Gap between filled and empty levels, maximum shift of a host atom, defect formation energy and outward shift of the neighbours across point defects in crystals that contain tellurium

The table lists gap between filled and empty levels, maximum shift of a host atom, defect formation energy and outward shift of the neighbours for 10 point defects in crystals that contain tellurium. We compute every value with WC, running SIESTA.

| crystal | crystal structure | defect | gap between filled and empty levels (eV) | max. shift of a host atom (Å) | defect formation energy (eV) | mean outward shift of neighbours (Å) |
|---|---|---|---|---|---|---|
| MgCdTe2 | P3m1 | Cd-on-Mg antisite, cell of 36 atoms | 1.326 | 0.026 | 1.05 | 0.017 |
| BiSb3Te3S3 | – | S-on-Te antisite (site 1 of 3), sheet, cell of 20 atoms | 0.721 | 0.063 | -0.22 | -0.040 |
| Cd6Te3Se2S | P3m1 | Se-on-Te antisite (site 3 of 3), cell of 36 atoms | 0.114 | 0.140 | -0.56 | -0.135 |
| TlBiTeSe | R3m | Te-on-Se antisite, cell of 28 atoms | 0.270 | 0.186 | 0.44 | 0.119 |
| Sn3TeSeS | P3m1 | Sn vacancy (next to 3 S and 3 Se), cell of 23 atoms | 0.000 | 0.234 | 1.21 | 0.124 |
| CdCu2SnTe4 | I-42m | Cd vacancy, cell of 31 atoms | 0.000 | 0.324 | 1.27 | -0.320 |
| Zn5TeC2 | P-62m | C vacancy, −2% biaxial strain in the (0001) plane, cell of 23 atoms | 0.000 | 0.386 | 0.46 | -0.216 |
| KNaTe | Pnma | Te vacancy, cell of 23 atoms | 0.686 | 0.431 | 3.93 | -0.040 |
| CdTe | zinc blende | Te vacancy, cell of 31 atoms | 1.060 | 0.654 | 2.18 | -0.654 |
| Mg2ZnCdTe4 | Cm | Te vacancy (next to 3 Mg and 1 Zn), cell of 31 atoms | 1.302 | 0.792 | 3.24 | -0.245 |

If we compare any two crystals, the one with the higher defect formation energy most often has the larger maximum shift of a host atom as well. Compare the Cd-on-Mg antisite in MgCdTe2 with the Se-on-Te antisite in Cd6Te3Se2S. With 1.05 eV against -0.56 eV, the Cd-on-Mg antisite in MgCdTe2 has the higher defect formation energy, yet its maximum shift of a host atom of 0.026 Å comes out smaller than the 0.140 Å we find for the Se-on-Te antisite in Cd6Te3Se2S.

We get a mean defect formation energy of 0.14 eV for the 3 crystals that contain sulfur and 1.80 eV for all the others. If we scan the defect formation energy column, the Te vacancy in KNaTe comes out on top and the Se-on-Te antisite in Cd6Te3Se2S ends up at the bottom.

We treat all defects as neutral, and we take their energies for atoms exchanged with the pure elements.